For 11 crystals of space group F-43m that contain tin, the lattice parameter a, Fermi velocity, density and density of states near the Fermi level were calculated with WC in SIESTA, and the table gathers the results.

```
crystal   a (Å)  mean Fermi velocity (×10⁵ m/s)  density (g/cm³)  DOS within 0.2 eV of the Fermi level (states/eV per atom)
CoNi2Sn    5.85                            2.06            9.776                                                        1.4
CoCuAgSn   6.19                            4.32            9.754                                                        0.7
Ni2PdSn    6.05                            5.12           10.264                                                        0.7
Ni2AuSn    6.17                            5.84           12.246                                                        0.6
Ni2AgSn    6.14                            5.78            9.870                                                        0.6
Ni2CuSn    5.91                            6.18            9.658                                                        0.6
NiAg2Sn    6.42                            7.56            9.876                                                        0.4
NiCuAgSn   6.20                            8.25            9.708                                                        0.4
CuAgPtSn   6.37                            9.93           12.469                                                        0.3
CuAgPdSn   6.36                           10.34           10.253                                                        0.3
Li2AgSn    6.51                           10.27            5.792                                                        0.3
```

Where the lattice parameter a is larger, the density of states near the Fermi level is usually lower. The rule does not hold for every pair. CoCuAgSn has a larger lattice parameter a than Ni2CuSn (6.19 Å against 5.91 Å), yet a higher density of states near the Fermi level (0.7 states/eV per atom against 0.6 states/eV per atom). NiAg2Sn and CuAgPdSn also go against the trend: NiAg2Sn has the larger lattice parameter a, 6.42 Å against 6.36 Å, yet its density of states near the Fermi level is higher than that of CuAgPdSn, 0.4 states/eV per atom against 0.3 states/eV per atom. Down a group, the lattice parameter a grows at each step in this series: Ni2CuSn 5.91 Å, Ni2AgSn 6.14 Å, Ni2AuSn 6.17 Å. CoNi2Sn has the smallest lattice parameter a in the set, 5.85 Å, while that of Li2AgSn is the largest, at 6.51 Å.